# Computed values of effective electron mass, band gap and effective hole mass for crystals that contain magnesium

For each of 6 crystals that contain magnesium, we calculated the effective electron mass, band gap and effective hole mass with r2SCAN+D3(BJ), using VASP 6.6.1, and the results are collected in the table below. The structures themselves come from an earlier relaxation with PBE, not from the method used for the properties.

```
crystal,structure,electron mass (mₑ),band gap (eV),hole mass (mₑ)
MgSiO3,C2/m,0.4,5.20,2.708
MgGeO3,C2/m,0.4,3.33,2.992
MgCdSn2O6,R3,0.2,2.18,2.280
MgZnCdS3,P3m1,0.2,2.10,0.573
Mg2Cd3HgTe6,Cm,0.1,1.22,0.280
Mg6HgTe7,R3m,0.2,1.13,0.293
```

Crystals with a larger effective hole mass tend to have a larger band gap as well, although the trend is not strict. MgGeO3 and MgSiO3 are an example that does not fit. Although the effective hole mass of MgGeO3 is larger (2.992 mₑ, versus 2.708 mₑ for MgSiO3), its band gap is smaller (3.33 eV, versus 5.20 eV). The band gap ranges from 1.13 eV for Mg6HgTe7 up to 5.20 eV for MgSiO3. Averaged over the 3 crystals that contain oxygen, the band gap is 3.57 eV. For the remaining crystals the average is 1.48 eV.

Whether all of these crystals can be made is not something these calculations can answer. Some of them exist only on paper.